## Status of the maximum gap near the Fermi level, change in volume per atom and distance to the site's neighbours calculations for tellurium-doped crystals

This report covers 8 tellurium-doped crystals. For each of them I calculated the maximum gap near the Fermi level, change in volume per atom and distance to the site's neighbours with r2SCAN in the unnamed code, and the table gives the values.

```
crystal,crystal structure,defect,max. gap near the Fermi level (eV),change in volume (%),mean distance to neighbours (Å)
Ga2In2AsP3,Cmm2,"Te-doped, cell of 32 atoms",0.9,2.410,2.77
ZnO,wurtzite,"Te-doped, cell of 36 atoms",1.0,3.455,2.34
MgCdSeS,Pmm2,"Te-doped, cell of 32 atoms",2.0,1.459,2.76
CdSe,wurtzite,"Te-doped, cell of 36 atoms",0.6,1.825,2.97
ZnS,P6_3mc,"Te-doped, cell of 32 atoms",2.2,2.624,2.54
BiFeO3,R3c,"Te-doped, cell of 40 atoms",1.0,3.464,2.15
CdSiP2,I-42d,"Te-doped, cell of 32 atoms",1.4,2.146,2.73
CaF2,fluorite,"Te-doped, cell of 24 atoms",2.9,5.047,2.54
```

Of the crystals in the table, Te-doped CaF2 has the largest change in volume per atom (5.047 %) and Te-doped MgCdSeS the smallest change in volume per atom (1.459 %). As far as I can see, the distance to the site's neighbours tends to run against the change in volume per atom: where the change in volume per atom is larger, the distance to the site's neighbours is usually smaller. I note an exception in Te-doped CaF2 compared with Te-doped ZnO: its change in volume per atom is larger (5.047 % versus 3.455 %), while its distance to the site's neighbours is larger (2.54 Å versus 2.34 Å). The 3 crystals that contain cadmium have a mean change in volume per atom of 1.810 %, while the others average 3.400 %.